Maximum gap near the Fermi level, distance to the site's neighbours and change in volume per atom for a set of tin-doped crystals

The table below lists the maximum gap near the Fermi level, distance to the site's neighbours and change in volume per atom of 13 tin-doped crystals, calculated with PBE in VASP 6.6.1.

| crystal | crystal structure | defect | max. gap near the Fermi level (eV) | mean distance to neighbours (Å) | change in volume (%) |
|---|---|---|---|---|---|
| GaAlP2 | Cm | Sn-doped, cell of 24 atoms | 1.174 | 2.58 | 2.5 |
| RuGeS | Pmn2_1 | Sn-doped, cell of 24 atoms | 0.608 | 2.61 | 1.8 |
| Al6SbAs4P | Cm | Sn-doped, cell of 24 atoms | 0.426 | 2.70 | 2.2 |
| AlSb | wurtzite | Sn-doped, cell of 36 atoms | 0.384 | 2.89 | 1.6 |
| AlInS3 | R3c | Sn-doped, cell of 30 atoms | 0.980 | 2.70 | 0.8 |
| TaNbB2O8 | I-4m2 | Sn-doped, cell of 48 atoms | 2.963 | 2.15 | 1.0 |
| Zr3HfO8 | Amm2 | Sn-doped, cell of 24 atoms | 3.910 | 2.03 | 0.3 |
| Al5InP6 | Cm | Sn-doped, cell of 24 atoms | 1.090 | 2.61 | 2.4 |
| SiGeO4 | Cmmm | Sn-doped, cell of 24 atoms | 2.411 | 2.02 | 4.0 |
| Al2InN3 | Cmc2_1 | Sn-doped, cell of 24 atoms | 1.368 | 2.15 | 0.9 |
| Al3InAs4 | P-43m | Sn-doped, cell of 32 atoms | 0.649 | 2.67 | 1.8 |
| Al2GaSb3 | Imm2 | Sn-doped, cell of 30 atoms | 0.678 | 2.66 | 0.1 |
| ScZnInO4 | R3m | Sn-doped, cell of 28 atoms | 1.328 | 2.06 | 1.9 |

In most cases, the crystal with the larger distance to the site's neighbours has the smaller maximum gap near the Fermi level. Against the tendency, the maximum gap near the Fermi level of Sn-doped AlInS3 is larger than that of Sn-doped RuGeS (0.980 eV against 0.608 eV), even though Sn-doped AlInS3 has the larger distance to the site's neighbours (2.70 Å against 2.61 Å). Although the distance to the site's neighbours of Sn-doped Zr3HfO8 (2.03 Å) is close to that of Sn-doped SiGeO4 (2.02 Å), their maximum gap near the Fermi level differs clearly, 3.910 eV for Sn-doped Zr3HfO8 and 2.411 eV for Sn-doped SiGeO4. Sn-doped Zr3HfO8 has the largest maximum gap near the Fermi level in the table, 3.910 eV, and Sn-doped AlSb the smallest, 0.384 eV.